### Germanium-doped crystals that contain sulfur and their calculated change in volume per atom and distance to the site's neighbours

Gathered in the table are 14 germanium-doped crystals that contain sulfur, together with their change in volume per atom and distance to the site's neighbours as calculated with MACE using MACE-MPA-0+D3(BJ).

| crystal | crystal structure | defect | change in volume (%) | mean distance to neighbours (Å) |
|---|---|---|---|---|
| Ga2SeS | P-6m2 | Ge-doped, cell of 32 atoms | -0.222 | 2.39 |
| Ga4Se3S | P3m1 | Ge-doped, −2.4% biaxial strain in the (0001) plane, cell of 32 atoms | 0.133 | 2.46 |
| BiSb3Te3S3 | R3m | Ge-doped, cell of 30 atoms | -1.467 | 2.61 |
| CdS | wurtzite | Ge-doped, cell of 48 atoms | 0.556 | 2.61 |
| MoS2 | P6_3/mmc | Ge-doped, cell of 24 atoms | 0.117 | 2.60 |
| Ga4SeS3 | P3m1 | Ge-doped, cell of 32 atoms | -0.534 | 2.38 |
| Bi2Sb2Te3S3 | R3m | Ge-doped, cell of 30 atoms | -1.240 | 2.84 |
| Bi2Sb2Te5S | Cm | Ge-doped, cell of 30 atoms | -0.615 | 3.07 |
| Sb2TeSeS | P2/m | Ge-doped, cell of 40 atoms | -0.954 | 2.85 |
| Ga8Te2Se3S3 | P3m1 | Ge-doped, cell of 48 atoms | -0.007 | 2.60 |
| Ga3InSe2S2 | P3m1 | Ge-doped, cell of 32 atoms | -1.415 | 2.38 |
| SnS2 | CdI2 type | Ge-doped, cell of 27 atoms | -1.026 | 2.46 |
| Zn2AlCuS4 | I-42m | Ge-doped, cell of 40 atoms | 0.021 | 2.28 |
| Sb2S3 | C2/m | Ge-doped, cell of 30 atoms | -2.667 | 2.43 |

Of the crystals in the table, Ge-doped Bi2Sb2Te5S has the largest distance to the site's neighbours, at 3.07 Å, while Ge-doped Zn2AlCuS4 has the smallest, at 2.28 Å. Within this table, the distance to the site's neighbours and the change in volume per atom show no clear relation to each other. The comparison of Ge-doped Ga4Se3S and Ge-doped Sb2S3 is instructive: their distances to the site's neighbours, 2.46 Å and 2.43 Å, nearly coincide, yet their changes in volume per atom of 0.133 % and -2.667 % are clearly apart.